Table: net spin moment per atom and work function for films that contain sodium

The following table gives the net spin moment per atom and work function of 9 films that contain sodium. Every value in it was calculated with PBE in VASP 6.6.1.

| crystal | crystal structure | film | net moment per atom (μB) | work function (eV) |
|---|---|---|---|---|
| Na2CuO2(010) | Immm | 4.5 Å | 0.185 | 2.8 |
| NaLiFe2As2(100) | – | 8 Å, Na at the surface | 0.435 | 3.2 |
| Na2GaFe2As(100) | – | 8 Å, Ga at the surface | 0.707 | 3.3 |
| NaTmO2(001) | I4_1/amd | 7.7 Å | 0.500 | 3.8 |
| Na2CoSnO4(010) | C2/m | 7.9 Å | 0.375 | 4.0 |
| NaCrSeS(11-20) | R3m | 5.5 Å | 0.750 | 4.1 |
| NaCrSe2(11-20) | R-3m | 3.8 Å | 0.750 | 4.1 |
| NaCr2CuSe4(11-20) | – | 8 Å, Cu at the surface | 0.750 | 5.0 |
| NaCr2S4(110) | P2/m | 9.0 Å | 0.714 | 5.0 |

Where the work function is larger, the net spin moment per atom is mostly larger as well. Compare Na2CoSnO4(010) and Na2GaFe2As(100). The work function is 4.0 eV for Na2CoSnO4(010) and 3.3 eV for Na2GaFe2As(100), the net spin moment per atom 0.375 μB and 0.707 μB. Here the crystal with the larger work function has the smaller net spin moment per atom, contrary to the trend. The 3 crystals that contain oxygen have a mean net spin moment per atom of 0.353 μB, the others one of 0.684 μB.